## Table of band gap, surface energy relative to the bulk and H2, ionisation energy and electron affinity, films with (11-20) faces that contain germanium

All values below are calculated results, not measurements: band gap, surface energy relative to the bulk and H2, ionisation energy and electron affinity of 11 films with (11-20) faces that contain germanium, obtained with PBEsol using GPAW 26.7.0.

| crystal | crystal structure | film | band gap (eV) | surface energy against bulk and H2 (J/m²) | ionisation energy (eV) | electron affinity (eV) |
|---|---|---|---|---|---|---|
| SiGeSn2(11-20) | P3m1 | 8.4 Å, H-capped | 0.9 | 0.15 | 4.57 | 3.6 |
| Si5Ge(11-20) | P3m1 | 7.8 Å, H-capped | 1.1 | 0.19 | 4.67 | 3.6 |
| Si2Ge(11-20) | P3m1 | 3.9 Å, H-capped | 2.1 | 0.22 | 5.01 | 3.0 |
| Si3Ge(11-20) | P3m1 | 7.7 Å, H-capped | 1.6 | 0.22 | 4.82 | 3.2 |
| Si3GeSn2(11-20) | P3m1 | 8.3 Å, H-capped | 1.1 | 0.24 | 4.59 | 3.4 |
| SiGe(11-20) | R-3m | 5.9 Å, H-capped | 1.4 | 0.25 | 4.69 | 3.3 |
| SiGe2(11-20) | P3m1 | 7.9 Å, H-capped | 1.1 | 0.29 | 4.51 | 3.4 |
| SiGe3(11-20) | P3m1 | 7.9 Å, H-capped | 1.4 | 0.31 | 4.69 | 3.3 |
| Ge5Sn(11-20) | P3m1 | 8.2 Å, H-capped | 0.8 | 0.35 | 4.44 | 3.7 |
| Ge3Sn(11-20) | R3m | 8.4 Å, H-capped | 0.7 | 0.36 | 4.45 | 3.7 |
| Ge(11-20) | R-3 | 11.1 Å, H-capped | 0.3 | 0.50 | 4.24 | 4.0 |

In most cases, the crystal with the larger electron affinity has the smaller band gap. For the 8 entries that contain silicon, the average band gap comes to 1.3 eV, and for the remainder to 0.6 eV. Band gap ranges from 0.3 eV for Ge(11-20) to 2.1 eV for Si2Ge(11-20).